# Computed density of states near the Fermi level, degree of spin polarisation near the Fermi level and net spin moment per atom for crystals of space group P-6m2

Calculations with r2SCAN in the unnamed code gave the density of states near the Fermi level, degree of spin polarisation near the Fermi level and net spin moment per atom of 8 crystals of space group P-6m2, which are listed in the table. The crystal structures had been relaxed with PBEsol before these calculations. The mean atomic masses were derived from the formulas alone.

| crystal | DOS within 0.2 eV of the Fermi level (states/eV per atom) | degree of spin polarisation (%) | net moment per atom (μB) | mean atomic mass (u) |
|---|---|---|---|---|
| VTl2CS | 0.167 | 43.1 | 0.203 | 100.8 |
| Co2Ni2SiGe | 0.463 | 24.7 | 0.418 | 56.0 |
| Co2Pt2SiGe | 0.321 | 19.8 | 0.496 | 101.5 |
| Co2Pd2SiGe | 0.367 | 28.4 | 0.498 | 71.9 |
| Fe3Ge2 | 0.535 | 33.8 | 1.305 | 62.6 |
| Mn2CoRhGe2 | 0.527 | 19.5 | 1.349 | 69.5 |
| Mn6GaSn | 0.825 | 18.5 | 1.565 | 64.8 |
| FeCo5 | 0.820 | 69.8 | 1.902 | 58.4 |

The net spin moment per atom mostly rose with the density of states near the Fermi level across the table. Against this, Co2Ni2SiGe had a higher density of states near the Fermi level than Co2Pt2SiGe (0.463 states/eV per atom and 0.321 states/eV per atom), while its net spin moment per atom was smaller (0.418 μB and 0.496 μB). The mean net spin moment per atom was 0.471 μB for the 3 crystals that contain silicon and 1.265 μB for all other entries. Down one group of the periodic table, the net spin moment per atom changed without a steady trend: Co2Ni2SiGe 0.418 μB, Co2Pd2SiGe 0.498 μB, Co2Pt2SiGe 0.496 μB. The net spin moment per atom was largest for FeCo5, with 1.902 μB, and smallest for VTl2CS, with 0.203 μB.